## Computed net spin moments per atom for crystals that contain sodium

We computed the net spin moments per atom of 15 crystals that contain sodium at the LAK level in VASP, and the table gathers the values. We used structures that had previously been relaxed with PBE. Unlike the calculated values, the mean atomic mass comes from the formula rather than from the calculations.

```
crystal             net moment per atom (μB)  mean atomic mass (u)
NaLiMn2Se4 (Pm)                        1.000                  57.0
NaFeO2 (C2/m)                          0.000                  27.7
NaTi4BiO8 (R3m)                        0.151                  39.4
NaLaRu2O6 (I-42m)                      0.400                  46.0
Na2V3MnO8 (R3)                         0.571                  27.3
NaFeP2S7 (C2)                          0.273                  33.2
NaFe4BiO8 (R3m)                        1.422                  41.7
NaEuCd2 (P4/mmm)                       1.963                  99.9
NaVP2S7 (C2)                           0.182                  32.8
NaEuTl2 (P4/mmm)                       1.896                 145.9
NaLiMn2Te4 (Pm)                        1.000                  81.3
NaNb2FeO6 (P4/mmm)                     0.323                  36.1
NaLiMn2S4 (Pm)                         1.000                  33.5
Na4RuO4 (I4/m)                         0.222                  28.6
NaCrP2S7 (C2)                          0.273                  32.9
```

At the top end of the net spin moment per atom values sits NaEuCd2 with 1.963 μB. At the bottom end is NaFeO2 with 0.000 μB. As a rule, though not a strict one, the mean atomic mass increases along with the net spin moment per atom. One exception is given by Na2V3MnO8 and NaTi4BiO8: the net spin moment per atom is larger for Na2V3MnO8 (0.571 μB) than for NaTi4BiO8 (0.151 μB), while the mean atomic mass is lower for Na2V3MnO8 (27.3 u) than for NaTi4BiO8 (39.4 u). The 3 crystals that contain phosphorus have a mean net spin moment per atom of 0.243 μB, compared with 0.829 μB for the rest.